The table lists the density of states near the Fermi level, maximum shift of a host atom and outward shift of the neighbours of 10 point defects in crystals that contain molybdenum, all calculated with PBEsol in GPAW.

| crystal | crystal structure | defect | DOS within 0.4 eV of the Fermi level (states/eV per atom) | max. shift of a host atom (Å) | mean outward shift of neighbours (Å) |
|---|---|---|---|---|---|
| MoSiGe | Pnma | Ge-on-Mo antisite, cell of 24 atoms | 0.27 | 0.20 | 0.1 |
| MoSi2 | I4/mmm | Si vacancy, cell of 26 atoms | 0.38 | 0.10 | 0.0 |
| W2Mo3 | C2/m | Mo vacancy (site 1 of 2), cell of 24 atoms | 0.58 | 0.03 | 0.0 |
| Ti3Al8Mo | Amm2 | Ti vacancy (site 3 of 3), cell of 35 atoms | 0.51 | 0.10 | 0.0 |
| AlWMo2 | Heusler | Mo-on-Al antisite, cell of 32 atoms | 0.85 | 0.04 | 0.0 |
| MoSiC2 | P-4m2 | Mo vacancy, cell of 31 atoms | 0.53 | 0.16 | 0.2 |
| RhMo | R-3m | Rh-on-Mo antisite, −1% biaxial strain in the (0001) plane, cell of 32 atoms | 0.97 | 0.03 | 0.0 |
| TiTaMo2Si8 | C222 | Mo vacancy, cell of 23 atoms | 0.33 | 0.17 | 0.0 |
| W7Mo | P-4m2 | Mo vacancy, cell of 31 atoms | 0.53 | 0.11 | 0.0 |
| MoN | P6_3mc | Mo vacancy (site 1 of 2), cell of 31 atoms | 0.44 | 0.13 | 0.0 |

Looking at density of states near the Fermi level, the range runs from 0.27 states/eV per atom for the Ge-on-Mo antisite in MoSiGe up to 0.97 states/eV per atom for the Rh-on-Mo antisite in RhMo. As the density of states near the Fermi level goes up, the maximum shift of a host atom mostly goes down.

The trend fails for the Mo vacancy in MoSiC2 and the Si vacancy in MoSi2. The Mo vacancy in MoSiC2 leads in density of states near the Fermi level, 0.53 states/eV per atom to 0.38 states/eV per atom, and yet its maximum shift of a host atom of 0.16 Å is larger than the 0.10 Å of the Si vacancy in MoSi2. Split the table: the 4 crystals that contain silicon average 0.38 states/eV per atom in density of states near the Fermi level, the remaining ones 0.65 states/eV per atom.